This table gives calculated values of the minimum direct gaps for 12 crystals of space group R3m that contain sulfur. The calculations used PBEsol and were carried out in Quantum ESPRESSO 7.5. Structural relaxation preceded these calculations and was performed with PBE. The mean atomic mass requires no calculation of the crystal, since it is fixed by the chemical formula.

| crystal | minimum direct gap (eV) | mean atomic mass (u) |
|---|---|---|
| Zn5SeS4 | 1.35 | 53.4 |
| Mg3Cd5SeS7 | 1.21 | 58.6 |
| Al2CS | 1.74 | 24.5 |
| Zn5Te4S | 0.43 | 86.9 |
| Cd5Te4S | 0.17 | 110.5 |
| ScAgS2 | 1.82 | 54.2 |
| Zn5Pb2SeS6 | 1.04 | 72.3 |
| Cd5SeS4 | 0.53 | 76.9 |
| Zn4CdS5 | 1.36 | 53.4 |
| Mg5Te4S | 1.74 | 66.4 |
| SrCaTeS | 2.19 | 71.8 |
| Cd3PbS4 | 1.30 | 84.1 |

The minimum direct gap and the mean atomic mass vary largely in opposite directions: a larger minimum direct gap usually coincides with a lower mean atomic mass. SrCaTeS and Zn5SeS4 do not follow the tendency. The minimum direct gap is 2.19 eV for SrCaTeS and 1.35 eV for Zn5SeS4, so larger for SrCaTeS, while the mean atomic mass of SrCaTeS (71.8 u) is higher than that of Zn5SeS4 (53.4 u). On average, the minimum direct gap is 0.91 eV for the 5 crystals that contain cadmium and 1.47 eV for the others. The largest minimum direct gap in the table belongs to SrCaTeS, with 2.19 eV. The smallest minimum direct gap is that of Cd5Te4S, with 0.17 eV.